### Band gap on the k-point mesh, volume per atom, maximum atomic spin moment and formation energy across crystals that contain aluminium

Below are band gap on the k-point mesh, volume per atom, maximum atomic spin moment and formation energy of 19 crystals that contain aluminium. The values come from PBE+U calculations run in VASP. A gap below 0.1 eV counts as zero.

```
crystal	gap on the k-point mesh (eV)	volume per atom (Å³)	max. spin moment of an atom (μB)	formation energy (eV/atom)
ZnCrAlO4 (Imma)	3.48	10.3	2.9	-2.643
Mn4Al6WO16 (I-4)	3.14	14.3	4.6	-2.811
BaAl2Fe2O7 (C2/c)	2.99	15.2	4.2	-2.704
Y2Cr2Al2O9 (Pbam)	2.98	12.5	2.9	-3.202
EuAl2Se4 (Cccm)	2.54	27.3	6.7	-1.525
Al2Ni3O6 (Pnnm)	2.47	10.9	1.8	-2.048
Ca2Al3NiO8 (P2_1)	2.07	13.4	2.1	-2.962
Ca2AlCoO5 (Ima2)	0.84	12.1	3.0	-2.825
EuAl2Sb4 (Pnma)	0.78	30.4	6.8	-0.342
Sr3V2AlO9 (Cm)	0.78	11.7	1.0	-3.039
AlCo3F12 (Im-3m)	0.71	13.6	3.4	-2.556
LiAlNi2O4 (P4/nmm)	0.59	11.1	1.8	-1.780
Li4AlNi3O8 (R-3m)	0.00	8.6	1.4	-1.894
GdAl2Cu (R-3m)	0.00	18.5	7.1	-0.442
EuAlAu3Ge6 (R-3c)	0.00	20.5	6.7	-0.156
GdAl8Fe4 (I4/mmm)	0.00	14.7	7.0	-0.418
Gd2Al5Ga (Cmcm)	0.00	20.6	7.0	-0.364
La3EuAl14Pt2 (Imm2)	0.00	20.9	6.7	-0.601
Gd2Al3Pt6 (R-3c)	0.00	18.4	6.9	-1.030
```

The largest maximum atomic spin moment in the table belongs to GdAl2Cu (7.1 μB), the smallest to Sr3V2AlO9 (1.0 μB). Maximum atomic spin moment and volume per atom tend to rise together: where maximum atomic spin moment is larger, volume per atom is usually larger. Compare GdAl8Fe4 and EuAl2Se4: maximum atomic spin moment is 7.0 μB and 6.7 μB, volume per atom is 14.7 Å³ and 27.3 Å³. So GdAl8Fe4 has the larger maximum atomic spin moment but the smaller volume per atom. EuAl2Sb4 (6.8 μB) and La3EuAl14Pt2 (6.7 μB) are close in maximum atomic spin moment, yet their volume per atom is 30.4 Å³ and 20.9 Å³. For the 10 crystals that contain oxygen, the mean maximum atomic spin moment comes to 2.6 μB. The other crystals give 6.5 μB.